## Calculated lattice parameter a and density of crystals of space group P-43m that contain gallium

The values below are lattice parameter a and density of 8 crystals of space group P-43m that contain gallium, computed with PBE as implemented in VASP. Mean atomic masses are taken from the formulas, while all other values are calculated.

```
crystal    a (Å)  mean atomic mass (u)  density (g/cm³)
GaSb4     5.3604                   111             6.00
AlGa3Sb4  6.2201                    90             4.99
GaIn3P4   5.8476                    67             4.47
Ga4SbN3   4.9983                    55             5.89
Al4Ga3    5.4020                    45             3.34
Ga3O4     4.5631                    39             4.78
Ga3N4     4.5696                    38             4.62
GaO4      3.9669                    27             3.56
```

Where the lattice parameter a is larger, the mean atomic mass is usually higher too. Compare GaIn3P4 and GaSb4: the lattice parameter a is 5.8476 Å for GaIn3P4 and 5.3604 Å for GaSb4, yet the mean atomic mass of GaIn3P4, 67 u, is lower than that of GaSb4, 111 u. Of all entries, AlGa3Sb4 has the largest lattice parameter a, 6.2201 Å, and GaO4 the smallest, 3.9669 Å.